For 6 sheets that contain titanium, effective hole mass, ionisation energy, energy above the bulk and electron affinity were calculated with r2SCAN+D3(BJ), using VASP 6.6.1. The results are collected below.

```
crystal,form,hole mass (mₑ),ionisation energy (eV),energy above the bulk (J/m²),electron affinity (eV)
TiSn2S6,single layer,0.340,6.74,0.31,5.81
ZrHf2TiS8,single layer,0.249,6.58,0.35,5.59
ZrHfTiS6,single layer,0.241,6.55,0.35,5.47
Hf2TiS6,2 layers,0.245,6.49,0.37,5.63
TiGeTe6,2 layers,0.162,4.89,0.37,4.38
HfTiS4,2 layers,0.224,6.40,0.40,5.62
```

TiSn2S6 has the highest ionisation energy in the table (6.74 eV), and TiGeTe6 has the lowest ionisation energy (4.89 eV). Effective hole mass and ionisation energy mostly change together, with larger effective hole masses going along with higher ionisation energies. Hf2TiS6 and ZrHfTiS6 go against this. Hf2TiS6 has the larger effective hole mass (0.245 mₑ against 0.241 mₑ), yet its ionisation energy, 6.49 eV, is lower than that of ZrHfTiS6, 6.55 eV.